Results for crystals of space group Pmmm: density and formation energy

For 8 crystals of space group Pmmm, the density and formation energy were calculated with r2SCAN using the unnamed plane-wave code, and the results are gathered in the following table. Calculations like these leave open whether all of the crystals can be produced, and a number of them have so far existed only on paper.

| crystal | density (g/cm³) | formation energy (eV/atom) |
|---|---|---|
| Sn3Sb | 6.9 | 0.095 |
| Ni7Cu4PdSn4 | 9.7 | -0.074 |
| NiCu2Pd3Sn2 | 10.4 | -0.245 |
| Cd3Pb3Te5S | 7.4 | -0.415 |
| TiVSi2 | 4.8 | -0.420 |
| Ti8Si7Ge | 4.7 | -0.527 |
| Zr3HfSe8 | 6.4 | -1.189 |
| Mg3ZnO4 | 4.5 | -2.614 |

Within this set, Sn3Sb has the highest formation energy, at 0.095 eV/atom, whereas Mg3ZnO4 has the lowest formation energy, at -2.614 eV/atom. In most cases, a crystal whose density is higher than that of another also has the higher formation energy of the two, though some pairs depart from this pattern. The comparison between NiCu2Pd3Sn2 and Sn3Sb does not fit this picture. The density of NiCu2Pd3Sn2 is 10.4 g/cm³, higher than the 6.9 g/cm³ of Sn3Sb, but the formation energy of NiCu2Pd3Sn2 is lower, at -0.245 eV/atom compared with 0.095 eV/atom. Taken as a group, the 3 crystals that contain tin show a mean formation energy of -0.075 eV/atom, compared with -1.033 eV/atom for the others.